# Results for crystals of space group Pm-3m that contain carbon: lattice parameter a and minimum optical phonon frequency

The following table covers 18 crystals of space group Pm-3m that contain carbon. It shows their calculated lattice parameter a and minimum optical phonon frequency, obtained with PET-OMAD-S in UPET.

```
crystal	a (Å)	min. optical phonon at Γ (cm⁻¹)
HfTa3CN3	4.416	-93
Y3SnC	4.832	110
HfTi3CN3	4.314	193
Y3PbC	4.857	88
Ta4C3N	4.424	-41
Ta3AlC	4.238	152
TaV3C4	4.223	154
Sc3PbC	4.505	126
Ti4C3N	4.268	275
La3TlC	5.189	-161
HfTa3C4	4.475	119
Sc3InC	4.502	138
NbV3C4	4.221	158
Ti3InC	4.199	163
Sc3SnC	4.479	149
ZrV3C4	4.277	162
CdNi3C	3.807	133
Ta3InC	4.292	138
```

Most crystals with a larger lattice parameter a have a lower minimum optical phonon frequency. This is a tendency, not a strict rule. The tendency does not hold everywhere. Take HfTi3CN3 and CdNi3C. The lattice parameter a of HfTi3CN3 is 4.314 Å and that of CdNi3C is 3.807 Å, so HfTi3CN3 has the larger lattice parameter a. Even so, the minimum optical phonon frequency of HfTi3CN3 is higher than that of CdNi3C, 193 cm⁻¹ compared with 133 cm⁻¹. The table lists imaginary frequencies as negative numbers. Where such a number appears, the structure is not stable in its present form.